## Minimum direct gaps for crystals that contain selenium

Calculations with PW91 in GPAW 26.7.0 supplied the minimum direct gaps shown here for 17 crystals that contain selenium. Prior to these calculations, PBEsol was used to relax the structures. Unlike the other columns, the mean atomic mass comes directly from the formula, not from calculation.

| crystal | structure | minimum direct gap (eV) | mean atomic mass (u) |
|---|---|---|---|
| Cd3TeSe2 | P3m1 | 0.17 | 103.80 |
| PbSe | rock salt | 0.21 | 143.09 |
| MgHgTeSe | Pmm2 | 0.45 | 107.87 |
| CdCu2SiSe4 | I-4 | 0.47 | 72.93 |
| Sc2GaInSe6 | R3 | 0.50 | 74.83 |
| ZrSe2 | P2_1/c | 0.59 | 83.06 |
| Mg2HgTe2Se | P3m1 | 0.64 | 97.23 |
| Hg2Pb2TeSe3 | Pm | 0.66 | 147.51 |
| OsSe2 | Pnnm | 0.76 | 116.06 |
| MgPbTeSe | R3m | 0.96 | 109.52 |
| LiBiSe2 | R3m | 1.60 | 93.47 |
| Zn4SeS3 | P-43m | 1.89 | 54.58 |
| Ca2TeSeO6 | Pm | 1.98 | 38.27 |
| Sr2TeSeO6 | Pm | 2.77 | 47.78 |
| Ba2TeSeO6 | Pm | 3.17 | 57.72 |
| MgH2SeO5 | C2/c | 3.78 | 20.59 |
| Li2H2SeO5 | P2_1 | 4.29 | 17.49 |

Sorting by mean atomic mass shows a tendency: the higher the mean atomic mass, the smaller the minimum direct gap, with some departures. For MgPbTeSe (mean atomic mass 109.52 u, minimum direct gap 0.96 eV) and CdCu2SiSe4 (mean atomic mass 72.93 u, minimum direct gap 0.47 eV), the tendency fails: the higher mean atomic mass belongs to MgPbTeSe, yet its minimum direct gap is larger. Also against the trend: Hg2Pb2TeSe3 has a higher mean atomic mass than Cd3TeSe2 (147.51 u vs. 103.80 u) but a larger minimum direct gap (0.66 eV vs. 0.17 eV). Of the entries, 5 contain oxygen. Their mean minimum direct gap is 3.20 eV, against 0.74 eV for the remainder.